## How elemental crystals compare in density and volume per atom

Using PBE+D3(BJ) as implemented in VASP 6.6.1, we computed the density and volume per atom of 7 elemental crystals, and the table shows them side by side.

| crystal | density (g/cm³) | volume per atom (Å³) |
|---|---|---|
| C (C2/m) | 2.3 | 8.8 |
| Re (P6_3/mmc) | 21.1 | 14.7 |
| Li (bcc) | 0.6 | 18.2 |
| Se (hcp) | 6.2 | 21.3 |
| Sc (fcc) | 3.2 | 23.4 |
| I (I4/mmm) | 5.6 | 37.8 |
| Te (diamond) | 4.8 | 44.2 |

The largest volume per atom in the table belongs to Te, at 44.2 Å³, and the smallest volume per atom to C, at 8.8 Å³. As far as this table goes, volume per atom and density appear unrelated. Density follows from two numbers: the mean atomic mass and the volume per atom. Dividing the first, in u, by the second, in Å³, and multiplying by 1.6605 yields g/cm³.